The table lists the band gap, ionisation energy and electron affinity of 13 films that contain tellurium, calculated with LAK in VASP. Structures come from an earlier relaxation with PBEsol.

| crystal | crystal structure | film | band gap (eV) | ionisation energy (eV) | electron affinity (eV) |
|---|---|---|---|---|---|
| GeSnTe2(010) | Cm | 8.6 Å | 0.6 | 4.43 | 3.815 |
| GaTlTe2(101) | I4/mcm | 10.5 Å | 0.9 | 4.82 | 3.949 |
| RbHfAgTe3(001) | P2_1/m | 10.0 Å | 1.1 | 5.12 | 4.025 |
| PbTe(001) | rock salt | 16.1 Å | 1.1 | 4.55 | 3.414 |
| BiSbTe2Se(010) | Cm | 4.2 Å | 1.5 | 4.93 | 3.429 |
| Cd2Hg3Te4Se(100) | Imm2 | 4.6 Å | 1.7 | 5.27 | 3.570 |
| Cd5Te2SeS2(11-20) | R3m | 8.7 Å | 1.9 | 5.81 | 3.877 |
| Zn5TeSeS3(100) | Imm2 | 3.9 Å | 2.2 | 5.18 | 2.969 |
| CdPbTeSe(11-20) | P3m1 | 4.6 Å | 2.2 | 5.28 | 3.056 |
| MgZn2CdTe4(010) | Cm | 8.8 Å | 2.5 | 5.58 | 3.132 |
| MgCd4Te2Se3(11-20) | R3m | 4.4 Å | 2.5 | 5.88 | 3.381 |
| CaMgTe2(11-20) | P3m1 | 9.5 Å | 3.0 | 5.69 | 2.641 |
| MgTe(10-10) | wurtzite | 4.0 Å | 3.4 | 6.05 | 2.637 |

The largest band gap in the table belongs to MgTe(10-10) (3.4 eV), the smallest to GeSnTe2(010) (0.6 eV). Sorting by ionisation energy roughly sorts by band gap too: a higher ionisation energy mostly goes with a larger band gap. Compare Cd5Te2SeS2(11-20) and MgZn2CdTe4(010): the ionisation energy of Cd5Te2SeS2(11-20) is higher (5.81 eV against 5.58 eV), while its band gap of 1.9 eV is smaller than the 2.5 eV of MgZn2CdTe4(010).